Listed below are 6 crystals of three elements together with their density of states near the Fermi level, maximum atomic spin moment and degree of spin polarisation near the Fermi level, as calculated with BLYP using Quantum ESPRESSO 7.5. The crystal structures used in these calculations had previously been relaxed with PBE.

| crystal | DOS within 0.2 eV of the Fermi level (states/eV per atom) | max. spin moment of an atom (μB) | degree of spin polarisation (%) |
|---|---|---|---|
| Na2VF6 (P-31m) | 0.698 | 0.79 | 100.0 |
| Na2VF6 (P-3m1) | 0.678 | 0.79 | 100.0 |
| MgFeO3 (R-3) | 0.597 | 1.61 | 100.0 |
| TiIrO3 (R3c) | 0.650 | 0.41 | 68.2 |
| TiAl2Co (P3m1) | 0.778 | 0.55 | 29.8 |
| NbCo6Mo (P-6m2) | 0.903 | 0.35 | 9.6 |

In general, a higher degree of spin polarisation near the Fermi level goes with a larger maximum atomic spin moment, although the trend is not strict. One counterexample is TiIrO3, whose degree of spin polarisation near the Fermi level of 68.2 % is higher than that of TiAl2Co (29.8 %). Its maximum atomic spin moment of 0.41 μB is nevertheless smaller than the 0.55 μB found for TiAl2Co.